## Gap between filled and empty levels and maximum atomic spin moment for a set of point defects in crystals that contain sulfur

The gap between filled and empty levels and maximum atomic spin moment in the following table are calculated values. They were obtained with LDA in GPAW for 6 point defects in crystals that contain sulfur.

| crystal | crystal structure | defect | gap between filled and empty levels (eV) | max. spin moment of an atom (μB) |
|---|---|---|---|---|
| Li3PSeS3 | Cm | Br-doped, cell of 64 atoms | 0.390 | 0.21 |
| K2PtS2 | Immm | Cu-doped, cell of 35 atoms | 0.183 | 0.32 |
| Ag3SbS3 | R3c | Ti-doped, cell of 28 atoms | 0.105 | 0.50 |
| Na2SO4 | Fddd | 16.7% V | 0.000 | 0.12 |
| SrLi2GeS4 | I-42m | 6.25% Cl, +0.8% biaxial strain in the (001) plane | 0.000 | 0.16 |
| ZrS2 | – | S vacancy, sheet, cell of 35 atoms | 0.000 | 0.00 |

If you compare the maximum atomic spin moment and the gap between filled and empty levels column, you will see that a larger maximum atomic spin moment mostly goes with a larger gap between filled and empty levels. One exception is Ti-doped Ag3SbS3, whose maximum atomic spin moment of 0.50 μB is larger than the 0.21 μB of Br-doped Li3PSeS3, whilst its gap between filled and empty levels, 0.105 eV, is smaller than 0.390 eV.